**A table of mean nearest-neighbour distance and Young's modulus for crystals of space group Pm-3m**

We calculated the mean nearest-neighbour distance and Young's modulus of 13 crystals of space group Pm-3m with r2SCAN, using GPAW, and list them in the table. The column with the mean atomic mass comes from the formula of each crystal, not from the calculations.

| crystal | mean atomic mass (u) | mean nearest-neighbour distance (Å) | Young's modulus (GPa) |
|---|---|---|---|
| Na3LiBr4 | 49.4 | 2.930 | 37 |
| NaLi3Br4 | 45.4 | 2.818 | 42 |
| Li4Br3Cl | 37.9 | 2.705 | 49 |
| Li4BrCl3 | 26.8 | 2.611 | 56 |
| Pb4Se3S | 137.2 | 3.064 | 75 |
| Sn4Se3S | 93.0 | 2.979 | 79 |
| BaSr3S4 | 66.1 | 3.080 | 80 |
| As | 74.9 | 2.706 | 122 |
| Y3TlC | 96.6 | 2.655 | 166 |
| ZnNi3C | 50.7 | 2.024 | 175 |
| CdNi3C | 60.1 | 2.073 | 180 |
| YB6 | 22.0 | 1.823 | 238 |
| SrB6 | 21.8 | 1.902 | 285 |

Among these crystals, Na3LiBr4 has the lowest Young's modulus, 37 GPa, and SrB6 the highest, 285 GPa. The mean nearest-neighbour distance and the Young's modulus largely run against each other: a larger mean nearest-neighbour distance usually comes with a lower Young's modulus. Not every pair fits, however. Compared with NaLi3Br4, BaSr3S4 has the larger mean nearest-neighbour distance, 3.080 Å against 2.818 Å, and still its Young's modulus of 80 GPa is higher than the 42 GPa of NaLi3Br4. Another counterexample follows from comparing Sn4Se3S with Li4Br3Cl. Although the mean nearest-neighbour distance of Sn4Se3S is larger (2.979 Å against 2.705 Å), the Young's modulus of Sn4Se3S is higher, with 79 GPa compared with 49 GPa for Li4Br3Cl. The comparison of Li4BrCl3 with Y3TlC shows that a similar mean nearest-neighbour distance (2.611 Å and 2.655 Å) does not imply a similar Young's modulus (56 GPa and 166 GPa). The 4 crystals that contain bromine have a mean Young's modulus of 46 GPa, against 156 GPa for the others.